This entry covers 10 crystals of space group C2/m. Their mean nearest-neighbour distance and density come from PBEsol calculations run in GPAW.

```
crystal    mean nearest-neighbour distance (Å)  density (g/cm³)
SrScGa8                                   2.63            5.863
Ge8TeSe7                                  2.78            5.964
ZrTi2N3                                   2.12            6.218
Sr2CdTeO6                                 2.07            6.229
Sn8TeSe7                                  2.97            6.316
In                                        3.04            7.430
Pb8TeSe7                                  3.05            8.403
IrTe2                                     2.62           10.587
Ta3VC4                                    2.17           12.680
HfTa2W2C5                                 2.18           14.763
```

The density and the mean nearest-neighbour distance vary largely independently of each other across the table. In the series Ge8TeSe7 5.964 g/cm³, Sn8TeSe7 6.316 g/cm³, Pb8TeSe7 8.403 g/cm³, only one element changes, moving down its group, and the density goes up at every step. Of all the crystals listed, HfTa2W2C5 comes out with the highest density (14.763 g/cm³), while SrScGa8 has the lowest (5.863 g/cm³).